## Maximum gap near the Fermi level and maximum atomic spin moment across point defects in crystals that contain lanthanum

Maximum gap near the Fermi level and maximum atomic spin moment, calculated with vdW-DF-cx in SIESTA 5.4.2, for 9 point defects in crystals that contain lanthanum. Values are below. Relaxation was done separately, with r2SCAN.

```
crystal	crystal structure	defect	max. gap near the Fermi level (eV)	max. spin moment of an atom (μB)
LiLa2FeO6	R-3	Rh-doped, cell of 40 atoms	0.2	2.240
NaLaW2O8	I-4	W vacancy (site 1 of 2), cell of 23 atoms	1.5	0.480
RbLaS2	R-3m	As-doped, cell of 28 atoms	1.7	0.583
LaAlO3	R-3c	12.5% Pb	2.3	0.273
La2Si2O7	P2_1/m	25% Bi	2.6	0.273
LaVO4	I4_1/amd	Ti-doped, cell of 36 atoms	3.0	0.160
Ba2LaNbO6	I4/m	Ba-on-La antisite, cell of 40 atoms	3.1	0.134
LaTaSi2O8	I-4m2	La vacancy, cell of 47 atoms	3.2	0.256
LaYAl2O6	Imm2	Y vacancy, cell of 39 atoms	4.1	0.355
```

Maximum gap near the Fermi level and maximum atomic spin moment tend to move in opposite directions here. There are exceptions. The Y vacancy in LaYAl2O6 is an exception with respect to Ti-doped LaVO4. Its maximum gap near the Fermi level is larger (4.1 eV against 3.0 eV), but its maximum atomic spin moment is larger (0.355 μB against 0.160 μB).